Calculated values of the volume per atom and band gap for 11 crystals of space group I-4 are summarized below. The calculations used PW91 as implemented in SIESTA. The mean atomic mass in the table is not a result of the calculations but follows directly from the formula. Calculations with PW91 usually underestimate band gaps relative to measurement.

| crystal | volume per atom (Å³) | band gap (eV) | mean atomic mass (u) |
|---|---|---|---|
| BPO4 | 10.6 | 7.322 | 18 |
| Si5GeN8 | 10.2 | 3.371 | 23 |
| GaPO4 | 14.9 | 4.473 | 27 |
| SrCaScVO6 | 12.1 | 1.521 | 32 |
| Zr2SiGeO8 | 10.4 | 3.784 | 34 |
| AlIn2BN4 | 11.6 | 1.367 | 40 |
| Ag2ReTcO8 | 14.1 | 1.657 | 52 |
| CaGa2Se4 | 27.2 | 2.264 | 71 |
| Ga2CdSe4 | 26.7 | 1.322 | 81 |
| HgAl2Se4 | 26.9 | 1.573 | 81 |
| AlIn4Sb5 | 35.4 | 0.000 | 110 |

Of all entries, BPO4 shows the largest band gap and AlIn4Sb5 the smallest, at 7.322 eV and 0.000 eV respectively. As a rule, though not without exceptions, the crystals with the higher mean atomic masses show the smaller band gaps. An example that departs from the trend is CaGa2Se4. Its mean atomic mass of 71 u lies above the 32 u of SrCaScVO6, yet its band gap is larger: 2.264 eV against 1.521 eV. A further exception is found for HgAl2Se4 and AlIn2BN4: HgAl2Se4 has the higher mean atomic mass (81 u against 40 u), yet its band gap of 1.573 eV is larger than the value of 1.367 eV for AlIn2BN4. A mean band gap of 0.980 eV is found for the 3 crystals that contain aluminium, compared with 3.214 eV for the rest.